**Crystals that contain tin and their computed minimum direct gap and volume per atom**

The table lists minimum direct gap and volume per atom for 15 crystals that contain tin. All values were calculated with PW91 in SIESTA 5.4.2.

```
crystal                    minimum direct gap (eV)  volume per atom (Å³)
Sr2HfSnO6 (I4/m)                              3.64                 13.97
BaZr2SnO6 (Pmm2)                              3.13                 15.04
Sr2ZrSnO6 (P4/mmm)                            2.35                 14.35
ZrTi2SnO8 (Pmm2)                              2.31                 11.01
SnO2 (P1)                                     2.30                 26.58
HfSnO4 (P2_1/c)                               1.98                 12.90
Ba2ZrSnO6 (P4/mmm)                            1.95                 14.97
HfSnO4 (Cmmm)                                 1.77                 12.89
SnO2 (P3_221)                                 1.64                 16.97
SnO2 (P6_222)                                 1.58                 23.24
HfSnO4 (P-4m2)                                1.55                 11.80
SnPbO3 (cubic perovskite)                     1.40                 14.33
SnSiO4 (I4_1/a)                               1.39                 10.25
Si3Sn (P-4m2)                                 0.52                 24.32
CdSn3O4 (Cm)                                  0.50                 17.61
```

In these data, the minimum direct gap does not follow the volume per atom in any clear way. Of all entries, Sr2HfSnO6 has the largest minimum direct gap (3.64 eV). CdSn3O4 has the smallest (0.50 eV). For the 4 crystals that contain zirconium, the mean minimum direct gap is 2.44 eV. For the rest it is 1.66 eV.